# Exercise: density of states near the Fermi level and substitution energy for a set of point defects in crystals that contain arsenic

Consider the following 14 point defects in crystals that contain arsenic. Their density of states near the Fermi level and substitution energy were calculated using GPAW at the PBE level, and the results are given in the table.

```
crystal,crystal structure,defect,DOS within 0.4 eV of the Fermi level (states/eV per atom),substitution energy (eV)
NaFeAs,P4/nmm,"Cd-doped, cell of 24 atoms",0.67,0.89
Na2Re2AsP,P4mm,"S-doped, +3% biaxial strain in the (001) plane, cell of 24 atoms",0.54,0.36
NiAsSe,P2_13,"N-doped, cell of 24 atoms",0.50,2.77
GaAlAs2,P4/mmm,"Si-doped, cell of 32 atoms",0.47,0.79
BaRu2As2,I4/mmm,"P-doped, cell of 25 atoms",0.41,-0.68
CaAl2InAs,P3m1,"Si-doped, cell of 30 atoms",0.37,0.47
Ca3Hg3As2P,P3,"Si-doped, cell of 27 atoms",0.35,0.83
CuAgAs2Te2,Pmn2_1,"Br-doped, cell of 24 atoms",0.30,-0.03
NaSn2As2,R-3m,"Ge-doped, cell of 35 atoms",0.30,0.95
InPt5As,P4/mmm,"Hg-doped, cell of 28 atoms",0.27,1.47
ScAlAs2,R-3m,"Zn-doped, cell of 28 atoms",0.22,0.66
ZnSiAs2,R3m,"Ga-doped, cell of 28 atoms",0.18,-0.12
GaIn2SbAs2,P3m1,"Si-doped, cell of 24 atoms",0.15,1.12
Mg2CuAgAs2,P-4m2,"P-doped, cell of 24 atoms",0.10,-0.05
```

No crystal in the table exceeds the substitution energy of N-doped NiAsSe, which is 2.77 eV, and none falls below that of P-doped BaRu2As2, which is -0.68 eV. The density of states near the Fermi level does not follow the substitution energy in any obvious way here. Each defect is neutral, and its energy is given for atoms exchanged with the pure elements.